### A table of defect formation energy, maximum shift of a host atom, gap between filled and empty levels and outward shift of the neighbours for point defects in crystals that contain aluminium

Below are calculated values of the defect formation energy, maximum shift of a host atom, gap between filled and empty levels and outward shift of the neighbours for 8 point defects in crystals that contain aluminium, obtained with PBEsol in the unnamed code.

```
crystal      crystal structure                                                                defect  defect formation energy (eV)  max. shift of a host atom (Å)  gap between filled and empty levels (eV)  mean outward shift of neighbours (Å)
AlN                   wurtzite  Al vacancy, +1% biaxial strain in the (0001) plane, cell of 35 atoms                          9.57                            0.2                                      0.30                                   0.2
AlGaIn4As6                  Cm                            In vacancy (site 2 of 2), cell of 35 atoms                          3.34                            0.5                                      0.00                                  −0.3
Al2Ga3Sb4As               Imm2                            Sb vacancy (site 1 of 4), cell of 49 atoms                          2.85                            0.7                                      0.00                                  −0.2
Al2AsP                    P3m1                      P-on-Al antisite (site 3 of 6), cell of 48 atoms                          2.43                            0.1                                      0.00                                   0.0
AlIn6As7                 I-4m2                     As-on-In antisite (site 2 of 3), cell of 28 atoms                          1.68                            0.0                                      0.00                                   0.0
Al3InP4                  I-42m                     In-on-Al antisite (site 2 of 2), cell of 32 atoms                          0.90                            0.1                                      1.50                                   0.1
Al5GaAs3P3                P3m1                     Ga-on-Al antisite (site 3 of 5), cell of 48 atoms                          0.28                            0.0                                      1.19                                   0.0
AlGaO3                    C2/m                                   Al-on-Ga antisite, cell of 30 atoms                         −2.88                            0.1                                      3.39                                  −0.1
```

On the whole, crystals with a larger gap between filled and empty levels tend to have a lower defect formation energy, although the trend is not without exceptions. A counterexample is the Al vacancy in AlN, whose gap between filled and empty levels (0.30 eV) is larger than that of the P-on-Al antisite in Al2AsP (0.00 eV) but whose defect formation energy (9.57 eV) is higher than the value for the P-on-Al antisite in Al2AsP (2.43 eV). For the 5 crystals that contain arsenic, the mean gap between filled and empty levels comes to 0.24 eV, and for the rest it comes to 1.73 eV. The defects are neutral, and their energies are for atoms exchanged with the pure elements.